## Table: minimum direct gap, effective hole mass and effective electron mass of crystals of four elements

This table gives calculated values of the minimum direct gap, effective hole mass and effective electron mass for 11 crystals of four elements. All calculations were carried out with SCAN in VASP. Each crystal structure was first relaxed with PBE, and the calculations were then performed on the relaxed structures.

| crystal | minimum direct gap (eV) | hole mass (mₑ) | electron mass (mₑ) |
|---|---|---|---|
| Sc4GaIn2N7 (Imm2) | 1.6 | 0.637 | 0.39 |
| ZrSi2GeO8 (P2/m) | 1.9 | 1.588 | 0.72 |
| BaTiAl2O6 (P4/mmm) | 1.0 | 1.910 | 1.07 |
| HfSi2GeO8 (P2/m) | 2.4 | 1.559 | 0.61 |
| LaScAl2O6 (P-3m1) | 4.4 | 1.737 | 0.42 |
| Cs5SrCaP3 (I-4m2) | 0.5 | 0.758 | 0.44 |
| Y2Sc3GaN6 (Cm) | 1.2 | 0.548 | 0.31 |
| Li2CoRhO4 (C2/m) | 1.8 | 2.958 | 1.65 |
| AlAgSeS (Cc) | 1.9 | 0.597 | 0.19 |
| SiGeSn2O8 (Cmm2) | 1.7 | 1.557 | 0.23 |
| LuYAl2O6 (R32) | 5.9 | 0.907 | 1.13 |

Li2CoRhO4 has the largest effective electron mass in the table, at 1.65 mₑ, whereas the smallest effective electron mass belongs to AlAgSeS, at 0.19 mₑ. The effective hole mass and the effective electron mass broadly move together. A crystal with a larger effective hole mass will usually have a larger effective electron mass, though not always. LaScAl2O6 and LuYAl2O6 go against this tendency. The effective hole mass is larger for LaScAl2O6 (1.737 mₑ) than for LuYAl2O6 (0.907 mₑ), whereas the effective electron mass of LaScAl2O6, 0.42 mₑ, is smaller than that of LuYAl2O6, 1.13 mₑ. Another pair that breaks the pattern is SiGeSn2O8 and Sc4GaIn2N7. Although SiGeSn2O8 has the larger effective hole mass, at 1.557 mₑ compared with 0.637 mₑ, its effective electron mass of 0.23 mₑ is smaller than that of Sc4GaIn2N7, which is 0.39 mₑ. Of the crystals in the table, 7 contain oxygen. Their mean effective electron mass is 0.83 mₑ, whereas that of the rest is 0.33 mₑ.